Maximum atomic spin moment, distance to the site's neighbours and density of states near the Fermi level of point defects in crystals that contain nickel

The maximum atomic spin moment, distance to the site's neighbours and density of states near the Fermi level given here for 13 point defects in crystals that contain nickel were obtained by calculation, using PBEsol as implemented in the unnamed plane-wave code.

| crystal | crystal structure | defect | max. spin moment of an atom (μB) | mean distance to neighbours (Å) | DOS within 0.4 eV of the Fermi level (states/eV per atom) |
|---|---|---|---|---|---|
| NiCuO4 | Imma | Co-doped, cell of 24 atoms | 0.1 | 1.84 | 0.59 |
| SrNiO2 | Cmcm | 12.5% Fe | 2.3 | 1.84 | 0.38 |
| CaNi4O8 | R-3m | Co-doped, cell of 26 atoms | 1.3 | 1.88 | 0.61 |
| CdNi2O4 | I4_1/a | Ga-doped, cell of 28 atoms | 0.9 | 1.89 | 0.44 |
| FeNiB2 | I-4m2 | 25% Cu | 0.6 | 2.23 | 0.54 |
| FeNi3 | Cu3Au type | Be-doped, cell of 32 atoms | 2.9 | 2.44 | 0.87 |
| Ni | hcp | 4.17% Cu | 0.7 | 2.46 | 1.61 |
| Fe3Co4Ni5 | Amm2 | Ru-doped, cell of 24 atoms | 2.7 | 2.50 | 0.99 |
| Co2NiMo2 | I4/mmm | Zn-doped, cell of 25 atoms | 1.0 | 2.59 | 1.14 |
| MnFeNi4Pd2 | Pm | 25% Pt | 3.5 | 2.60 | 0.83 |
| NiCu3Pt | R3m | 4.76% Mn | 3.5 | 2.61 | 0.79 |
| FeNi2Pt | Cmmm | 12.5% Pd | 2.9 | 2.63 | 1.02 |
| TaNi5 | F-43m | Fe-doped, cell of 24 atoms | 2.6 | 2.73 | 0.94 |

Be-doped FeNi3 and Ni with 4.17% Cu are a useful pair to compare. Their distance to the site's neighbours is nearly equal, 2.44 Å and 2.46 Å, while the density of states near the Fermi level differs clearly, 0.87 states/eV per atom and 1.61 states/eV per atom. As a general tendency, the density of states near the Fermi level is higher where the distance to the site's neighbours is larger.

NiCu3Pt with 4.76% Mn and Ni with 4.17% Cu go against this tendency. The distance to the site's neighbours of NiCu3Pt with 4.76% Mn (2.61 Å) is larger than that of Ni with 4.17% Cu (2.46 Å), yet its density of states near the Fermi level (0.79 states/eV per atom) is lower than the density of states near the Fermi level of Ni with 4.17% Cu (1.61 states/eV per atom). The 4 crystals that contain oxygen have a mean distance to the site's neighbours of 1.86 Å, and the others one of 2.53 Å.